Computed values for point defects in crystals that contain bromine: change in volume per atom, maximum gap near the Fermi level and maximum atomic spin moment

Each row of the table is one of 6 point defects in crystals that contain bromine. The change in volume per atom, maximum gap near the Fermi level and maximum atomic spin moment are given for each. The calculations used PBEsol and were run in GPAW.

| crystal | crystal structure | defect | change in volume (%) | max. gap near the Fermi level (eV) | max. spin moment of an atom (μB) |
|---|---|---|---|---|---|
| RbBr | rock salt | 12.5% S | −0.80 | 3.38 | 0.4 |
| Li2BrCl | Imma | S-doped, cell of 32 atoms | −0.85 | 4.27 | 0.4 |
| CsRbIBr | P4/mmm | 25% Te | −0.24 | 2.93 | 0.3 |
| Ca2Br3Cl | Pm | Bi-doped, cell of 24 atoms | 0.92 | 2.43 | 0.3 |
| SrLi4Se2Br2 | P4/mmm | Sb-doped, cell of 36 atoms | −0.37 | 0.88 | 0.3 |
| ZnH8Br2N4 | C2/m | Si-doped, cell of 30 atoms | 12.35 | 2.26 | 0.2 |

In this set, S-doped Li2BrCl has the largest maximum gap near the Fermi level: 4.27 eV. Sb-doped SrLi4Se2Br2 lies at the other end, with 0.88 eV. The maximum atomic spin moment and the maximum gap near the Fermi level tend to rise together in this table. A crystal with a larger maximum atomic spin moment will most often have a larger maximum gap near the Fermi level. A few may break the pattern. Not every pair follows the trend. For Sb-doped SrLi4Se2Br2 the maximum atomic spin moment is 0.3 μB and the maximum gap near the Fermi level is 0.88 eV. For Si-doped ZnH8Br2N4 they are 0.2 μB and 2.26 eV. So Sb-doped SrLi4Se2Br2 has the larger maximum atomic spin moment, but its maximum gap near the Fermi level is smaller.